### Crystals that contain bismuth compared by bulk modulus and Debye temperature

Here we give calculated bulk modulus and Debye temperature for 9 crystals that contain bismuth. All values come from SevenNet-l3i5+D3(BJ) runs in SevenNet.

| crystal | structure | bulk modulus (GPa) | elastic Debye temperature (K) |
|---|---|---|---|
| TaNbBi2O8 | P2/c | 125 | 284.6 |
| TaBi2AsO8 | P2/c | 119 | 295.8 |
| TaBi2SbO8 | P2/c | 114 | 289.1 |
| Ca4BiAsO | Cmcm | 52 | 233.3 |
| Li2YBiS4 | C2/m | 51 | 297.0 |
| Ca8Bi3AsO2 | Amm2 | 48 | 205.0 |
| Li9Bi2Sb | Immm | 44 | 247.9 |
| Bi2Sb4Te8Se | Cm | 38 | 160.3 |
| Li2BiCl5 | I4/m | 22 | 198.9 |

Of all entries, Li2YBiS4 has the highest Debye temperature, at 297.0 K, and Bi2Sb4Te8Se the lowest, at 160.3 K. Crystals with a higher bulk modulus tend to have a higher Debye temperature as well. Compare TaNbBi2O8 and Li2YBiS4: TaNbBi2O8 has the higher bulk modulus, 125 GPa against 51 GPa, yet its Debye temperature of 284.6 K is lower than the 297.0 K found for Li2YBiS4. The bulk modulus of Ca4BiAsO is 52 GPa and that of Li2YBiS4 is 51 GPa, nearly equal, but the Debye temperatures differ clearly, 233.3 K versus 297.0 K.